## Degree of spin polarisation near the Fermi level, density of states near the Fermi level and maximum atomic spin moment for a set of crystals that contain copper

The following 11 crystals that contain copper were calculated with PBEsol, using GPAW. For each crystal the table shows the degree of spin polarisation near the Fermi level, density of states near the Fermi level and maximum atomic spin moment.

```
crystal     structure  degree of spin polarisation (%)  DOS within 0.2 eV of the Fermi level (states/eV per atom)  max. spin moment of an atom (μB)
MnCuB8           C2/m                                4                                                       0.29                             0.518
Al4CoCu2Pt       Cmmm                               18                                                       0.36                             0.527
RbVCuN2         P-4m2                               52                                                       0.40                             0.855
CoCu2SnSe4      I-42m                               38                                                       0.51                             1.763
Al2CoCu3         R-3m                               35                                                       0.78                             0.836
FeCu7           Fm-3m                               70                                                       0.90                             2.410
FeCo3Cu3Mo      P-4m2                               30                                                       1.01                             2.751
NiCu           P4/nmm                               54                                                       1.08                             0.385
CoCu             Pmm2                               68                                                       1.08                             1.592
CoCu2Sn         P-6m2                               63                                                       1.27                             1.367
InCo3CuAg        P3m1                               67                                                       1.41                             1.366
```

Looking at the density of states near the Fermi level column, the largest value is 1.41 states/eV per atom for InCo3CuAg and the smallest is 0.29 states/eV per atom for MnCuB8. Crystals with a higher degree of spin polarisation near the Fermi level mostly have a higher density of states near the Fermi level as well, though this is a tendency and not a strict rule. The trend does not hold for RbVCuN2 and FeCo3Cu3Mo. The degree of spin polarisation near the Fermi level is 52 % for RbVCuN2 and 30 % for FeCo3Cu3Mo, while the density of states near the Fermi level is 0.40 states/eV per atom and 1.01 states/eV per atom respectively, so the density of states near the Fermi level of RbVCuN2 is lower.